Results for crystals of space group Pm-3m that contain selenium: formation energy, density and mean nearest-neighbour distance

Using VASP at the r2SCAN level, we obtain the formation energy, density and mean nearest-neighbour distance of 9 crystals of space group Pm-3m that contain selenium, listed in the table. Unlike the other columns, the mean atomic mass results from the formula alone.

| crystal | formation energy (eV/atom) | mean atomic mass (u) | density (g/cm³) | mean nearest-neighbour distance (Å) |
|---|---|---|---|---|
| Ca3MgSe4 | -2.06 | 57.55 | 3.829 | 2.92 |
| Ca3SnSe4 | -1.85 | 69.35 | 4.340 | 2.98 |
| Mg3PbSe4 | -1.14 | 74.50 | 5.318 | 2.85 |
| AlIn3Se4 | -0.47 | 85.92 | 5.903 | 2.89 |
| Cd3PbSe4 | -0.61 | 107.54 | 7.247 | 2.91 |
| Sn3PbSe4 | -0.46 | 109.90 | 6.568 | 3.03 |
| MgPb3Se4 | -0.78 | 120.22 | 7.206 | 3.03 |
| CdPb3Se4 | -0.63 | 131.24 | 7.796 | 3.03 |
| SnPb3Se4 | -0.60 | 132.02 | 7.568 | 3.07 |

The density spans from 3.829 g/cm³ for Ca3MgSe4 to 7.796 g/cm³ for CdPb3Se4. Sorting by mean atomic mass, we find that the density mostly rises along with it. Sn3PbSe4 departs from this tendency. Its mean atomic mass is higher than that of Cd3PbSe4 (109.90 u against 107.54 u), but its density is lower (6.568 g/cm³ against 7.247 g/cm³). The lower density of Sn3PbSe4 compared with Cd3PbSe4 comes from the room its atoms take up. Its volume per atom is 27.786 Å³, that of Cd3PbSe4 is 24.641 Å³, and this difference more than offsets the heavier atoms of Sn3PbSe4. Averaging over the 6 crystals that contain lead, we obtain a density of 6.950 g/cm³. The remaining crystals average 4.691 g/cm³.